Computed density, formation energy and volume per atom of crystals of space group I4/mmm that contain nitrogen

The table below lists the density, formation energy and volume per atom of 8 crystals of space group I4/mmm that contain nitrogen, calculated with PW91 in SIESTA. Unlike the other columns, the mean atomic mass is taken from the formula rather than from any calculation.

```
crystal,density (g/cm³),formation energy (eV/atom),mean atomic mass (u),volume per atom (Å³)
HfNb2N3,9.961,-1.522,67.7,11.289
Zr2HfN3,9.238,-2.031,67.2,12.072
HfTi2N3,8.340,-2.018,52.7,10.495
Zr2TiN3,6.560,-1.971,45.4,11.489
Sc3In2N5,5.903,-1.247,43.5,12.224
Sc2InN3,5.620,-1.429,41.1,12.152
Y2Sc3N5,4.914,-2.077,38.3,12.934
YSc2N3,4.806,-2.123,36.8,12.717
```

The largest volume per atom in the table belongs to Y2Sc3N5 (12.934 Å³), and the smallest to HfTi2N3 (10.495 Å³). As a rule, though not without exceptions, a higher mean atomic mass goes together with a smaller volume per atom in this table.

One departure from the trend: HfNb2N3 has a higher mean atomic mass than HfTi2N3 (67.7 u versus 52.7 u), while its volume per atom is larger (11.289 Å³ versus 10.495 Å³). The 4 crystals that contain scandium have a mean volume per atom of 12.507 Å³, against 11.336 Å³ for the others.